### Calculated volume per atom and minimum direct gap of crystals of four elements

The table below collects the calculated volume per atom and minimum direct gap of 12 crystals of four elements, obtained with PBE in VASP 6.6.1.

| crystal | structure | volume per atom (Å³) | minimum direct gap (eV) |
|---|---|---|---|
| Na4VAlO6 | F222 | 10.6 | 1.588 |
| Na2TaNbO6 | R-3 | 12.2 | 2.281 |
| ZrSi2Ge3N8 | Pm | 12.7 | 2.193 |
| La2LuAlO6 | P4/mmm | 13.1 | 2.236 |
| HfTiPb2O6 | I4/m | 13.3 | 2.374 |
| ZrSn2PbO6 | P4/mmm | 15.0 | 1.340 |
| RbKBi2O4 | C2 | 21.7 | 2.035 |
| LiCuBrCl | R3m | 22.4 | 1.391 |
| NbCu3Se3S | R3m | 22.9 | 1.862 |
| Y2In3BP6 | Cm | 24.1 | 0.299 |
| GeSnSb4Te8 | P1 | 35.0 | 0.208 |
| Ba3ZnP2Te | P4/mmm | 37.1 | 0.677 |

At the top of the range in volume per atom stands Ba3ZnP2Te with 37.1 Å³, while Na4VAlO6, with 10.6 Å³, sits at the bottom. A larger volume per atom is, for the most part, accompanied by a smaller minimum direct gap. For HfTiPb2O6, the volume per atom of 13.3 Å³ exceeds the 10.6 Å³ of Na4VAlO6, yet its minimum direct gap is larger, 2.374 eV against 1.588 eV, contrary to the trend.

It should be kept in mind that calculations like these say nothing about whether each crystal can be made, and some are known only on paper.